**Ionisation energy and band gap of films that contain tin**

We start with a table of 11 films that contain tin. Its columns show the ionisation energy and band gap, each calculated with GPAW at the PBEsol level.

```
crystal              crystal structure                    film  ionisation energy (eV)  band gap (eV)
GeSnO4(110)                     I4_1md                   4.6 Å                    8.21          2.099
CdSnO3(11-20)                      R-3                   8.2 Å                    6.89          1.238
SnO2(001)                       rutile                   9.6 Å                    6.59          0.619
Mg3Zn5Sn2O10(11-20)                  –  8 Å, Sn at the surface                    5.34          1.845
ZnSnP2(110)                      I-42d                   7.9 Å                    5.17          0.627
SnS(110)                     rock salt                   8.1 Å                    4.58          0.829
Sn2TeSe(11-20)                    R-3m                   8.7 Å                    4.53          0.499
GeSn(110)                  zinc blende         8.7 Å, H-capped                    4.47          0.688
SiGe2Sn(110)                     I-42d        10.3 Å, H-capped                    4.46          0.866
Si2Sn(010)                        Imm2        12.3 Å, H-capped                    4.43          0.527
SnTe(001)                    rock salt                   6.3 Å                    3.88          0.473
```

As a rule, crystals with a higher ionisation energy also have a larger band gap, though there are exceptions. Not every pair follows this. The band gap of SnO2(001) (0.619 eV) is smaller than that of SiGe2Sn(110) (0.866 eV), even though SnO2(001) has a higher ionisation energy, 6.59 eV against 4.46 eV.

Averaged over the 4 crystals that contain oxygen, the ionisation energy is 6.76 eV, compared with 4.50 eV for the remaining crystals. The ionisation energy ranges from 3.88 eV for SnTe(001) up to 8.21 eV for GeSnO4(110).